Calculated band gap, effective electron mass and effective hole mass of crystals that contain oxygen

Calculations with RPBE in Quantum ESPRESSO give the band gap, effective electron mass and effective hole mass of the 8 crystals that contain oxygen listed below. All calculations start from structures that had been relaxed with r2SCAN.

```
crystal,band gap (eV),electron mass (mₑ),hole mass (mₑ)
SiSn3O8 (Immm),1.58,0.233,1.47
ZnO (P4_2/mnm),0.98,0.187,0.49
MgO (P4_2/mnm),3.75,0.376,2.02
YTaO4 (P2/c),4.17,1.760,1.97
LaTaO4 (P2/c),4.05,1.704,1.95
Mg2Zn3Cd3O8 (Pm),0.72,0.170,0.51
Ba2ZrTiO6 (Fm-3m),2.42,0.644,1.25
BeO (P4_2/mnm),7.46,0.595,1.25
```

There is a tendency for the effective electron mass to be larger in crystals whose band gap is larger. BeO and LaTaO4 go against the tendency. With 7.46 eV against 4.05 eV, the band gap of BeO is larger, while its effective electron mass, 0.595 mₑ, is smaller than that of LaTaO4, 1.704 mₑ.